# Crystals that contain tungsten compared by net spin moment per atom and density of states near the Fermi level

Using PBEsol as implemented in Quantum ESPRESSO 7.5, we obtain the net spin moment per atom and density of states near the Fermi level of 8 crystals that contain tungsten, shown in the table.

| crystal | net moment per atom (μB) | DOS within 0.2 eV of the Fermi level (states/eV per atom) |
|---|---|---|
| ZrVW2Si4 (Pm) | 0.06 | 0.701 |
| FeWMoB2 (Cmmm) | 0.35 | 0.521 |
| Ni7W (Fm-3m) | 0.14 | 1.055 |
| NbCrWN3 (Imm2) | 0.46 | 0.418 |
| CoPtW6 (Pm-3) | 0.21 | 1.063 |
| Mn3Zn4W (P4/mmm) | 1.16 | 0.542 |
| CrW2CN2 (Imm2) | 0.41 | 0.474 |
| Mn2AlW (Heusler) | 0.24 | 0.800 |

In most cases, the crystal with the larger net spin moment per atom has the lower density of states near the Fermi level. CoPtW6 departs from this trend: its net spin moment per atom is larger than that of ZrVW2Si4 (0.21 μB against 0.06 μB), yet its density of states near the Fermi level is higher (1.063 states/eV per atom against 0.701 states/eV per atom). CoPtW6 has the highest density of states near the Fermi level in the table (1.063 states/eV per atom), and NbCrWN3 has the lowest density of states near the Fermi level (0.418 states/eV per atom).